### Mean nearest-neighbour distance and band gap for crystals that contain selenium

For 9 crystals that contain selenium, unnamed-code calculations at the r2SCAN level give the mean nearest-neighbour distance and band gap shown below.

| crystal | structure | mean nearest-neighbour distance (Å) | band gap (eV) |
|---|---|---|---|
| In4SeS3 | Pm-3m | 2.8507 | 0.00 |
| Zr3HfSe8 | Pmmm | 2.7950 | 0.00 |
| In6Se7 | P2_1/m | 2.7262 | 0.18 |
| ZrSn3Se8 | R-3m | 2.7180 | 0.25 |
| GeSn2TeSe3 | P1 | 2.7151 | 0.00 |
| Th2SeN2 | I4/mmm | 2.5584 | 2.28 |
| ZrSe2 | I-42d | 2.5386 | 1.90 |
| Mg2ZnCdSe4 | I-42m | 2.5150 | 2.24 |
| MgZnSe2 | R3m | 2.4836 | 2.23 |

By and large, the crystals with the larger mean nearest-neighbour distance are those with the smaller band gap. Compare In6Se7 with GeSn2TeSe3. With 2.7262 Å, In6Se7 has the larger mean nearest-neighbour distance (against 2.7151 Å), yet its band gap of 0.18 eV is larger than the 0.00 eV of GeSn2TeSe3.